The following table gives calculated values of mean nearest-neighbour distance, surface energy and work function for 17 films with (001) faces that contain silicon. All calculations used PBE and were run in Quantum ESPRESSO 7.5.

```
crystal        crystal structure    film  mean nearest-neighbour distance (Å)  surface energy (J/m²)  work function (eV)
TiSi2(001)                  Fddd   6.4 Å                               2.5406                  1.927                 3.8
Co3NiSi4(001)               P2_1   8.9 Å                               2.3142                  1.385                 4.7
CoMoSi(001)                 Pnma  10.4 Å                               2.3551                  2.867                 4.4
Ni2SiGe(001)              P2_1/m  17.3 Å                               2.3133                  1.341                 4.4
RuSi(001)                  P2_13   4.7 Å                               2.3925                  1.993                 4.6
W2MoSi6(001)                C222   6.6 Å                               2.5357                  2.063                 4.3
Ni3Si2Ge(001)               Pmmn   4.8 Å                               2.3185                  1.286                 4.4
SrPtSi(001)                P2_13  13.1 Å                               2.6012                  1.127                 3.3
WSi2(001)                 I4/mmm   7.9 Å                               2.5644                  2.435                 4.5
CoNi3Si4(001)             P2_1/m   7.7 Å                               2.2851                  1.918                 5.1
HfPdSi(001)                 Pnma  15.2 Å                               2.5804                  2.328                 3.8
CaSi(001)                   Cmcm  11.7 Å                               2.7446                  0.758                 3.3
PdSi(001)                 P4/nmm   5.0 Å                               2.4624                  0.982                 4.4
MoSi2(001)                I4/mmm   7.9 Å                               2.5374                  2.276                 4.5
ZrPtSi(001)                 Pnma   7.6 Å                               2.5739                  2.261                 3.9
CoNi2Si6(001)               Immm  22.9 Å                               2.3182                  1.288                 4.8
Ru2SiGe(001)                P2_1   9.7 Å                               2.4122                  2.108                 4.5
```

As a rule, though not without exception, a crystal with a larger mean nearest-neighbour distance has a smaller work function. The trend does not hold for every pair. RuSi(001) has the larger mean nearest-neighbour distance (2.3925 Å against 2.3133 Å), yet its work function is larger than that of Ni2SiGe(001) (4.6 eV against 4.4 eV). The tendency fails for WSi2(001) and CoMoSi(001) too. Although the mean nearest-neighbour distance of WSi2(001), 2.5644 Å, is larger than that of CoMoSi(001), 2.3551 Å, the work function of WSi2(001), 4.5 eV, is larger than that of CoMoSi(001), 4.4 eV. The largest mean nearest-neighbour distance in the table belongs to CaSi(001), with 2.7446 Å. The smallest belongs to CoNi3Si4(001), with 2.2851 Å.